**Calculated density and volume per atom of crystals that contain titanium**

For 13 crystals that contain titanium, the table reports the density and volume per atom as calculated with PET-OMAD-S+D3(BJ) in UPET 0.3.1.

| crystal | density (g/cm³) | volume per atom (Å³) |
|---|---|---|
| HfTiPb2O6 (I4mm) | 9.54 | 12.826 |
| Zr2HfTiO8 (I-42m) | 7.00 | 10.616 |
| Ba2ZrTiO6 (P4/mmm) | 6.34 | 13.360 |
| BaSrZrTiO6 (Pmm2) | 5.88 | 12.982 |
| TiZnO3 (R-3) | 5.33 | 10.039 |
| SrTiO3 (I4/mcm) | 5.30 | 11.504 |
| NaLaTi2O6 (P4/mmm) | 5.16 | 11.386 |
| TiO2 (P4_2/nmc) | 4.70 | 9.400 |
| ZrTi3O8 (Cm) | 4.24 | 11.846 |
| TiO2 (Pbca) | 4.22 | 10.464 |
| TiSnF8 (Cmmm) | 4.20 | 12.604 |
| CaTiO3 (I4/mcm) | 4.18 | 10.807 |
| TiO2 (P3_221) | 2.29 | 19.333 |

At 19.333 Å³, the volume per atom of TiO2 (P3_221) is the largest in the table. The smallest volume per atom belongs to TiO2 (P4_2/nmc), with 9.400 Å³. Knowing the density of a crystal here says little about its volume per atom. A crystal's density is the ratio of its mean atomic mass to its volume per atom. For masses in u and volumes in Å³, the factor 1.6605 converts this ratio to g/cm³.